For 12 bismuth-doped crystals we calculated the distance to the site's neighbours and change in volume per atom with PBEsol in the unnamed code, and the results are gathered in the table below.

```
crystal     crystal structure                      defect  mean distance to neighbours (Å)  change in volume (%)
Cu                        fcc  Bi-doped, cell of 27 atoms                           2.6532                   5.2
FeCo                CsCl type  Bi-doped, cell of 32 atoms                           2.5645                   3.1
Pt                        fcc  Bi-doped, cell of 27 atoms                           2.8150                   2.0
Mg2Si            antifluorite  Bi-doped, cell of 48 atoms                           2.9366                   1.5
In                     I4/mmm  Bi-doped, cell of 32 atoms                           3.3582                   0.8
Cu2HgSnTe4              I-42m  Bi-doped, cell of 32 atoms                           2.9612                   0.9
Ni3Si              Cu3Au type  Bi-doped, cell of 32 atoms                           2.5848                   3.7
VSiC2                    P3m1  Bi-doped, cell of 48 atoms                           2.3100                   2.4
UOs2Si2                I4/mmm  Bi-doped, cell of 40 atoms                           2.6309                   2.1
Zr3SiGe2N8               Imm2  Bi-doped, cell of 28 atoms                           2.3337                   2.6
Au5Sn                     R32  Bi-doped, cell of 24 atoms                           3.0005                   1.2
Si5Ge6Pb                 P3m1  Bi-doped, cell of 36 atoms                           2.8586                   1.8
```

On the whole, the change in volume per atom runs against the distance to the site's neighbours: where the distance to the site's neighbours is larger, the change in volume per atom tends to be smaller. The tendency does not hold for Bi-doped Cu and Bi-doped VSiC2. Although the distance to the site's neighbours of Bi-doped Cu is larger (2.6532 Å against 2.3100 Å), its change in volume per atom is larger than that of Bi-doped VSiC2 (5.2 % against 2.4 %). Of all the crystals in the table, Bi-doped In has the largest distance to the site's neighbours at 3.3582 Å, while Bi-doped VSiC2 has the smallest at 2.3100 Å.